### Crystals of space group R3m: density of states near the Fermi level and Fermi velocity

The rows hold 10 crystals of space group R3m. Their density of states near the Fermi level and Fermi velocity are calculated values, obtained with r2SCAN in VASP. All crystal structures had been relaxed with PBEsol before these calculations. The mean atomic masses need no calculation. The formulas fix them.

```
crystal  DOS within 0.2 eV of the Fermi level (states/eV per atom)  mean atomic mass (u)  mean Fermi velocity (×10⁵ m/s)
Al2CoCu                                                       0.38                  44.1                           5.401
TaSiC2                                                        0.36                  58.3                           3.774
GeSnCS                                                        0.25                  58.9                           7.409
HfVSiC                                                        0.50                  67.4                           3.731
ZrHfCN                                                        0.23                  73.9                           9.011
TaMoCN                                                        0.33                  75.7                           5.993
VGe2Sb                                                        0.70                  79.5                           2.552
SiGePbC                                                       0.35                  80.0                           9.558
AgHgBr2                                                       0.66                 117.1                           2.362
BiTe3                                                         0.64                 147.9                           7.610
```

Where the Fermi velocity is higher, the density of states near the Fermi level is mostly lower. Exceptions exist. Take BiTe3: its Fermi velocity, 7.610 ×10⁵ m/s, is higher than that of TaSiC2, 3.774 ×10⁵ m/s. Yet its density of states near the Fermi level, 0.64 states/eV per atom, is higher than that of TaSiC2, 0.36 states/eV per atom. SiGePbC has the highest Fermi velocity in the table, 9.558 ×10⁵ m/s. AgHgBr2 has the lowest Fermi velocity, 2.362 ×10⁵ m/s.